The table below lists the gap between filled and empty levels and defect formation energy of 16 point defects in crystals that contain oxygen, calculated with PBEsol in VASP.

| crystal | crystal structure | defect | gap between filled and empty levels (eV) | defect formation energy (eV) |
|---|---|---|---|---|
| HfSiGeSnO8 | I-4m2 | O vacancy (3-fold site), cell of 23 atoms | 1.1 | 3.52 |
| ScInO3 | R-3 | In-on-Sc antisite, cell of 40 atoms | 3.0 | 5.02 |
| Mg2Ti3O8 | P6_3mc | Mg vacancy (4-fold site), cell of 25 atoms | 0.3 | 8.41 |
| NaAl3H6Se2O14 | R-3m | O vacancy (2-fold site), cell of 25 atoms | 3.3 | 1.15 |
| Li2MnO3 | C2/m | Li vacancy (site 2 of 3), cell of 35 atoms | 0.0 | 4.18 |
| GaCuO2 | P6_3/mmc | Li interstitial, cell of 33 atoms | 0.0 | 0.69 |
| AlInO2 | P6_3/mmc | In vacancy, cell of 31 atoms | 0.0 | 2.53 |
| Ba2SrP2O8 | R-3m | Sr-on-Ba antisite, cell of 26 atoms | 5.4 | 0.10 |
| Zn2SiO4 | I-42d | O vacancy, cell of 27 atoms | 2.8 | 5.00 |
| Cu7AgO4 | R-3m | Cu vacancy (site 2 of 3), cell of 23 atoms | 0.0 | 0.60 |
| Mg3Zn2O5 | R-3m | Mg-on-Zn antisite, cell of 40 atoms | 2.5 | -2.93 |
| AlGaIn2O6 | P-6m2 | Al-on-In antisite, cell of 40 atoms | 1.7 | -2.94 |
| ZrTiPb2O6 | Amm2 | O vacancy (next to 2 Zr), cell of 29 atoms | 0.5 | 5.13 |
| TiSiN2O | Cc | Si-on-Ti antisite, cell of 40 atoms | 2.5 | 0.47 |
| ZnCdO2 | P3m1 | Li interstitial, cell of 37 atoms | 0.0 | -1.55 |
| NaMgBO3 | C2/c | Mg-on-Na antisite, cell of 36 atoms | 0.0 | 2.12 |

Sorting the entries by gap between filled and empty levels did not bring any order into the defect formation energy. The defect formation energy ranged from -2.94 eV for the Al-on-In antisite in AlGaIn2O6 to 8.41 eV for the Mg vacancy in Mg2Ti3O8.